Crystals that contain tin and their mean nearest-neighbour distance, maximum zone-centre phonon frequency without LO shift, elastic constant C13 and Young's modulus

We report the mean nearest-neighbour distance, maximum zone-centre phonon frequency without LO shift, elastic constant C13 and Young's modulus of 8 crystals that contain tin. The values were obtained from PET-OMat-S calculations in UPET. Not all crystals considered here are necessarily possible to make. Some exist only on paper, and calculations of this kind do not decide the question.

| crystal | structure | mean nearest-neighbour distance (Å) | max. phonon at Γ, no LO shift (cm⁻¹) | C13 (GPa) | Young's modulus (GPa) |
|---|---|---|---|---|---|
| Cr6SiSnB | P-6 | 2.296 | 655 | 111 | 169 |
| Fe5SnB2 | I4/mcm | 2.125 | 642 | 124 | 191 |
| SnPbSbN | P3m1 | 2.451 | 431 | 14 | 22 |
| ScMn6Si3Sn3 | P-6m2 | 2.587 | 337 | 58 | 189 |
| Mn3Ir3Sn2 | P4mm | 2.682 | 234 | 112 | 166 |
| LaRhSn3 | I4mm | 2.764 | 223 | 55 | 58 |
| Cs2SnPCl | P-6m2 | 3.154 | 212 | 4 | 12 |
| CuAgSnBi | P3m1 | 2.732 | 173 | 42 | 39 |

There is a tendency for the elastic constant C13 to be higher where the Young's modulus is higher. The tendency does not hold for ScMn6Si3Sn3 and Mn3Ir3Sn2. Although ScMn6Si3Sn3 has a higher Young's modulus, 189 GPa compared with 166 GPa, its elastic constant C13 of 58 GPa is lower than the 112 GPa of Mn3Ir3Sn2. Fe5SnB2 and ScMn6Si3Sn3 match closely in Young's modulus (191 GPa, 189 GPa) but not in elastic constant C13 (124 GPa, 58 GPa). Of all crystals listed, Fe5SnB2 has the highest elastic constant C13 (124 GPa), while Cs2SnPCl has the lowest elastic constant C13 (4 GPa).